# Calculated elastic constant C33, Poisson's ratio, formation energy and minimum optical phonon frequency of crystals that contain tellurium

These are calculated values, not measured ones: elastic constant C33, Poisson's ratio, formation energy and minimum optical phonon frequency for 12 crystals that contain tellurium, computed with LDA using VASP.

| crystal | C33 (GPa) | Poisson's ratio | formation energy (eV/atom) | min. optical phonon at Γ (cm⁻¹) |
|---|---|---|---|---|
| Hg6TeSe3S2 (P3m1) | 90 | 0.38 | -0.18 | 13.8 |
| ZnHg3Te4 (P-4m2) | 62 | 0.35 | -0.19 | 21.1 |
| CdHgTeSe (P3m1) | 84 | 0.37 | -0.27 | 24.2 |
| CdTe (wurtzite) | 79 | 0.36 | -0.35 | 29.2 |
| ZnCdTe2 (R3m) | 88 | 0.33 | -0.36 | 34.9 |
| ZnCdTe2 (P-4m2) | 68 | 0.33 | -0.36 | 43.8 |
| Cd2TeSe (P3m1) | 83 | 0.37 | -0.43 | 29.2 |
| Mg2CdHg2Te5 (I-4m2) | 52 | 0.36 | -0.45 | 21.9 |
| Zn3Te2Se (I-4m2) | 82 | 0.30 | -0.46 | 52.5 |
| Zn2TeSe (P3m1) | 122 | 0.31 | -0.49 | 42.3 |
| LiAlTe2 (R-3m) | 62 | 0.21 | -0.63 | 67.3 |
| Zn3TeS2 (P3m1) | 136 | 0.30 | -0.65 | 44.3 |

The extremes of the minimum optical phonon frequency are LiAlTe2 at 67.3 cm⁻¹ and Hg6TeSe3S2 at 13.8 cm⁻¹. The Poisson's ratio and the minimum optical phonon frequency tend to move in opposite directions in this table. The trend breaks for Cd2TeSe and ZnHg3Te4. Although Cd2TeSe has the higher Poisson's ratio of the two (0.37 and 0.35), its minimum optical phonon frequency is higher, at 29.2 cm⁻¹ against 21.1 cm⁻¹. Split the table into the 4 crystals that contain mercury and the others: the mean minimum optical phonon frequency is 20.2 cm⁻¹ for the first group and 42.9 cm⁻¹ for the second.